Results for crystals that contain tin: electronic permittivity, effective hole mass and bulk modulus

This table gives calculated values, not measured ones: the electronic permittivity, effective hole mass and bulk modulus of 13 crystals that contain tin, obtained with PBE in VASP.

<table>
<tr><th>crystal</th><th>electronic relative permittivity</th><th>hole mass (mₑ)</th><th>bulk modulus (GPa)</th></tr>
<tr><td>Hf2GeSnO8 (Immm)</td><td>4.621</td><td>1.73</td><td>195.63</td></tr>
<tr><td>SnTeO4 (Cmmm)</td><td>7.113</td><td>0.62</td><td>155.48</td></tr>
<tr><td>Si3SnC4 (P-43m)</td><td>7.941</td><td>0.61</td><td>186.27</td></tr>
<tr><td>SnSiO4 (P2)</td><td>2.946</td><td>4.45</td><td>24.88</td></tr>
<tr><td>ZrSi2SnO8 (Immm)</td><td>4.379</td><td>1.66</td><td>225.59</td></tr>
<tr><td>MgGeSn2O6 (R3)</td><td>5.165</td><td>1.99</td><td>121.73</td></tr>
<tr><td>Si3SnO8 (Immm)</td><td>3.755</td><td>1.39</td><td>232.83</td></tr>
<tr><td>Si2GeSnO8 (Immm)</td><td>4.063</td><td>1.38</td><td>225.55</td></tr>
<tr><td>TiGe2SnO6 (R3m)</td><td>5.793</td><td>2.22</td><td>110.64</td></tr>
<tr><td>CdMoSnO6 (P312)</td><td>5.841</td><td>1.27</td><td>102.88</td></tr>
<tr><td>SiSnC2 (P6_3mc)</td><td>8.420</td><td>0.48</td><td>158.22</td></tr>
<tr><td>HfAl2SnO6 (P4/mmm)</td><td>6.788</td><td>0.39</td><td>194.63</td></tr>
<tr><td>CaCdSn2O6 (R3)</td><td>4.398</td><td>2.42</td><td>123.06</td></tr>
</table>

The electronic permittivity ranges from 2.946 for SnSiO4 to 8.420 for SiSnC2. In general, the effective hole mass falls as the electronic permittivity rises, although not in every case. TiGe2SnO6 departs from this tendency: its electronic permittivity is higher than that of Si2GeSnO8 (5.793 against 4.063), yet its effective hole mass is larger (2.22 mₑ against 1.38 mₑ).